### Net spin moments per atom of crystals that contain oxygen

For 20 crystals that contain oxygen, the net spin moments per atom given below were obtained from PBE+U calculations carried out in GPAW. Prior to these calculations, all structures were relaxed with PBEsol. No calculation is needed for the mean atomic mass, which follows from the composition given by the formula.

```
crystal             mean atomic mass (u)  net moment per atom (μB)
Li2MnO2 (P-3m1)                    20.16                      1.00
MnHO2 (Pnma)                       21.99                      1.00
NaLiMn2O4 (Pmm2)                   25.48                      0.00
Na2NiO2 (P-3m1)                    27.33                      0.29
Cr3MoO8 (P2/m)                     31.66                      0.62
KCrAs2O7 (C2)                      32.08                      0.27
LiFeNi3AgO8 (R3m)                  33.91                      0.43
CuSeO4 (Cmcm)                      34.42                      0.17
NbVO4 (Pmn2_1)                     34.64                      0.33
NbVO4 (I-4m2)                      34.64                      0.33
Cr2CuO3 (C2/m)                     35.92                      0.17
MnCuO2 (C2/m)                      37.62                      1.00
Nb2CoO6 (P4_2/mnm)                 37.86                      0.33
LiNi3AgSbO8 (R3m)                  38.62                      0.21
CoSb2O6 (P4_2/mnm)                 44.27                      0.33
BaMnO3 (P6_3/mmc)                  48.05                      0.60
BaSrVSbO6 (F-43m)                  49.36                      0.20
Ba2FeMoO6 (P4/mmm)                 52.24                      0.45
Hf2NbVO8 (C222)                    52.40                      0.17
LaFeBiO (P4/nmm)                  104.93                      0.83
```

For MnCuO2 and Nb2CoO6, the mean atomic mass is almost the same (37.62 u versus 37.86 u), whereas the net spin moment per atom differs clearly (1.00 μB versus 0.33 μB). A comparison of the mean atomic mass and net spin moment per atom columns reveals no consistent trend. Separating the 5 crystals that contain manganese from the others gives mean net spin moments per atom of 0.72 μB and 0.34 μB, respectively.